### Table of shear modulus, mean nearest-neighbour distance, Poisson's ratio and longitudinal speed of sound for crystals of space group Immm

For 13 crystals of space group Immm, the shear modulus, mean nearest-neighbour distance, Poisson's ratio and longitudinal speed of sound below were calculated with PET-OMat-S using UPET 0.3.1.

| crystal | shear modulus (GPa) | mean nearest-neighbour distance (Å) | Poisson's ratio | longitudinal speed of sound (km/s) |
|---|---|---|---|---|
| NbW3Si8 | 152 | 2.637 | 0.202 | 6.9 |
| Al4InN5 | 150 | 2.032 | 0.223 | 9.0 |
| TiW3Si8 | 143 | 2.622 | 0.205 | 6.8 |
| Zr2Ti3N5 | 140 | 2.164 | 0.267 | 8.5 |
| Zr3Ti4N7 | 135 | 2.160 | 0.271 | 8.3 |
| NbCr4N5 | 113 | 2.053 | 0.280 | 7.5 |
| Ni2Mo | 99 | 2.548 | 0.305 | 6.1 |
| Y4InN5 | 99 | 2.420 | 0.228 | 6.7 |
| AlCo2Rh | 79 | 2.498 | 0.313 | 5.9 |
| Ca2CoO3 | 65 | 2.038 | 0.263 | 7.0 |
| TiVGe2 | 40 | 2.575 | 0.358 | 5.3 |
| La5As4P | 37 | 3.070 | 0.258 | 4.4 |
| Al2Se3 | 33 | 2.532 | 0.229 | 4.6 |

The mean nearest-neighbour distance is largest for La5As4P and smallest for Al4InN5, at 3.070 Å and 2.032 Å. Where the longitudinal speed of sound is higher, the mean nearest-neighbour distance is mostly smaller. Against this, NbW3Si8 has a higher longitudinal speed of sound than AlCo2Rh (6.9 km/s against 5.9 km/s) but a larger mean nearest-neighbour distance (2.637 Å against 2.498 Å). NbW3Si8 and Ca2CoO3 are close in longitudinal speed of sound, at 6.9 km/s and 7.0 km/s, yet far apart in mean nearest-neighbour distance, at 2.637 Å and 2.038 Å.